## Electron affinity, ionisation energy and minimum direct gap of films that contain oxygen: calculated values

In the table that follows, 15 films that contain oxygen are listed together with their electron affinity, ionisation energy and minimum direct gap. These values were not measured but calculated, with AM05 in SIESTA. All structures used here had first been relaxed with PBEsol.

| crystal | crystal structure | film | electron affinity (eV) | ionisation energy (eV) | minimum direct gap (eV) |
|---|---|---|---|---|---|
| Al3InO6(0001) | – | 9 Å, In at the surface | 2.21 | 4.5 | 2.268 |
| In2O3(0001) | R-3c | 7.3 Å | 4.99 | 6.7 | 1.738 |
| Al3GaO6(0001) | – | 9 Å, Ga at the surface | 2.26 | 6.3 | 4.088 |
| BaCaZr2O6(100) | Imm2 | 8.8 Å | 2.12 | 5.7 | 3.557 |
| TaAlO4(010) | Pbcn | 11.3 Å | 3.67 | 6.9 | 3.282 |
| NbCuO3(11-20) | R-3c | 10.3 Å | 4.56 | 5.5 | 0.923 |
| Zn2GeSn2O8(100) | C2/m | 10.4 Å | 5.10 | 7.0 | 2.115 |
| VTlO3(010) | Pbcm | 5.5 Å | 3.76 | 6.9 | 3.102 |
| TiO2(101) | P4_2/mnm | 5.0 Å | 4.26 | 6.8 | 2.514 |
| CaSnO3(0001) | R-3 | 20.3 Å | 0.94 | 4.1 | 3.300 |
| BeO(10-10) | wurtzite | 9.3 Å | 1.24 | 7.4 | 6.271 |
| InHO2(100) | Pmn2_1 | 6.6 Å | 4.88 | 6.6 | 1.788 |
| YTaO4(010) | P2/c | 16.3 Å | 3.33 | 7.4 | 4.177 |
| HfTiO4(100) | P-42_1m | 9.4 Å | 4.38 | 7.3 | 2.934 |
| Al2O3(11-20) | R3m | 9.0 Å | 3.37 | 6.7 | 3.465 |

As a tendency, the minimum direct gap decreased across the table as the electron affinity increased. One exception was TaAlO4(010): its electron affinity was larger than that of Al3InO6(0001) (3.67 eV against 2.21 eV), yet its minimum direct gap, 3.282 eV, was larger than the 2.268 eV of Al3InO6(0001). The values of the minimum direct gap spanned the range between NbCuO3(11-20), with 0.923 eV, and BeO(10-10), with 6.271 eV. For the 3 crystals that contain indium, the mean minimum direct gap was 1.931 eV. For the rest of the table it was 3.311 eV.